Below are the band gap, electron affinity and ionisation energy of 8 films with (10-10) faces. None of these numbers are measured. They come from RPBE calculations done in SIESTA. For the structures themselves, a relaxation with PBE was done first, and these calculations start from it.

| crystal | crystal structure | film | band gap (eV) | electron affinity (eV) | ionisation energy (eV) |
|---|---|---|---|---|---|
| Ca2PbF6(10-10) | P-3m1 | 7.0 Å | 4.8 | 1.8 | 6.57 |
| GaAs(10-10) | wurtzite | 10.6 Å | 1.1 | 3.7 | 4.74 |
| InN(10-10) | wurtzite | 9.3 Å | 0.5 | 4.4 | 4.90 |
| Mg3Cd3Te2SeS3(10-10) | P31m | 19.5 Å | 1.8 | 3.9 | 5.70 |
| TlBiTe2(10-10) | R-3m | 6.6 Å | 0.1 | 4.0 | 4.19 |
| BN(10-10) | wurtzite | 13.3 Å | 3.9 | 2.5 | 6.37 |
| MgCdSe2(10-10) | P6_3mc | 3.7 Å | 2.5 | 3.2 | 5.74 |
| BP(10-10) | wurtzite | 8.3 Å | 0.8 | 4.3 | 5.08 |

Ca2PbF6(10-10) has the highest ionisation energy, at 6.57 eV, while TlBiTe2(10-10) has the lowest, at 4.19 eV. On the whole, the ionisation energy rises along with the band gap: where the band gap is larger, the ionisation energy is usually higher too. GaAs(10-10) goes against this. Its band gap is larger than that of InN(10-10) (1.1 eV against 0.5 eV), yet its ionisation energy is lower (4.74 eV against 4.90 eV).